Mean nearest-neighbour distance and density for a set of crystals that contain zirconium

This data set holds 12 crystals that contain zirconium with their mean nearest-neighbour distance and density, all calculated with PBEsol using VASP 6.6.1.

```
crystal      structure  mean nearest-neighbour distance (Å)  density (g/cm³)
Zr3Hf4Al         P-6m2                               3.0560             9.98
ZrCd3           I4/mmm                               3.0029             8.71
Zr2Ag2Si3Ge      P-4m2                               2.6924             6.85
ZrPbS           P4/nmm                               2.6665             8.54
Zr4AlInN2        P-6m2                               2.4463             6.70
Zr4Al2CN          P312                               2.4412             5.59
Zr5Al2C3          R-3m                               2.4247             5.60
ScZrN2          P4/mmm                               2.2521             5.94
KLaZrSnO6        P-42c                               2.1745             5.97
ZrNb5N6           C2/m                               2.1733             8.27
MgZrO3          I4/mcm                               2.1070             4.39
ZrNiO3             R-3                               2.0359             5.92
```

The density ranged from 4.39 g/cm³ for MgZrO3 to 9.98 g/cm³ for Zr3Hf4Al. A higher density tended to go with a larger mean nearest-neighbour distance in this table. ZrNb5N6 and Zr4Al2CN did not fit this. The density of ZrNb5N6 was higher (8.27 g/cm³ against 5.59 g/cm³), but its mean nearest-neighbour distance, 2.1733 Å, was smaller than the 2.4412 Å of Zr4Al2CN. Likewise, KLaZrSnO6 had a higher density than Zr5Al2C3, 5.97 g/cm³ compared with 5.60 g/cm³. Its mean nearest-neighbour distance, at 2.1745 Å, was nevertheless smaller than the 2.4247 Å recorded for Zr5Al2C3. The 3 crystals that contain oxygen averaged 5.43 g/cm³ in density, while all other crystals averaged 7.35 g/cm³.